**Calculated density of states near the Fermi level and change in volume per atom of point defects in crystals that contain niobium**

The table lists the density of states near the Fermi level and change in volume per atom of 7 point defects in crystals that contain niobium, calculated with LDA in Quantum ESPRESSO.

| crystal | crystal structure | defect | DOS within 0.4 eV of the Fermi level (states/eV per atom) | change in volume (%) |
|---|---|---|---|---|
| Nb3Te | Pm-3n | 25% Se | 0.5 | −1.9 |
| TiTaNbC3 | I4mm | W-doped, cell of 30 atoms | 0.3 | −0.5 |
| NbCrO4 | I-4m2 | 25% N | 0.5 | −0.5 |
| TiNbPb2O6 | P4/mmm | V-doped, cell of 40 atoms | 0.2 | −0.4 |
| TaNbN2 | P-3m1 | 16.7% O | 0.3 | 0.1 |
| Nb2CO | P-62m | 16.7% Hf | 0.1 | 1.5 |
| NbSi2 | P6_422 | 16.7% As | 0.3 | 1.7 |

On the whole, the change in volume per atom falls as the density of states near the Fermi level rises, though the trend admits exceptions. One departure from the trend concerns NbSi2 with 16.7% As and V-doped TiNbPb2O6. The density of states near the Fermi level is 0.3 states/eV per atom for NbSi2 with 16.7% As and 0.2 states/eV per atom for V-doped TiNbPb2O6, while the change in volume per atom is 1.7 % and −0.4 % respectively, so the change in volume per atom of NbSi2 with 16.7% As is larger.